The table below lists the refractive index, effective electron mass, bulk modulus and static permittivity of 11 crystals that contain lutetium, all calculated with PBEsol in VASP 6.6.1.

| crystal | long-wavelength refractive index | electron mass (mₑ) | bulk modulus (GPa) | static relative permittivity |
|---|---|---|---|---|
| LuYAl2O6 (P-3m1) | 1.968 | 0.4 | 191.38 | 15.7 |
| LuGa2InO6 (P-3m1) | 2.089 | 0.3 | 186.57 | 15.7 |
| LuYO3 (P2_1/m) | 2.107 | 0.9 | 158.69 | 18.8 |
| LuYO3 (R3c) | 2.042 | 0.4 | 157.41 | 15.2 |
| LuYO3 (R32) | 2.070 | 0.4 | 154.00 | 15.4 |
| Lu2Si2O7 (C2/m) | 1.822 | 0.5 | 153.68 | 8.9 |
| LuYTa2O8 (P2) | 2.176 | 1.8 | 152.92 | 17.1 |
| LuTaO4 (I4_1/amd) | 1.998 | 0.5 | 149.93 | 15.7 |
| LuScO3 (P2_1/m) | 2.153 | 1.2 | 149.28 | 19.3 |
| LaLuO3 (P3m1) | 2.146 | 1.1 | 137.26 | 21.2 |
| LuYF6 (Fm-3m) | 1.417 | 0.6 | 81.13 | 6.3 |

Of the crystals in the table, LuYAl2O6 has the highest bulk modulus, 191.38 GPa, and LuYF6 the lowest, 81.13 GPa. On the whole, the effective electron mass decreases as the bulk modulus increases. A case that runs against it is LuYTa2O8, whose bulk modulus of 152.92 GPa exceeds the 81.13 GPa of LuYF6, while its effective electron mass of 1.8 mₑ is larger than the value for LuYF6, 0.6 mₑ. Compare Lu2Si2O7 with LuYTa2O8. Their bulk moduli are almost equal, 153.68 GPa and 152.92 GPa, while their effective electron masses differ clearly: 0.5 mₑ against 1.8 mₑ.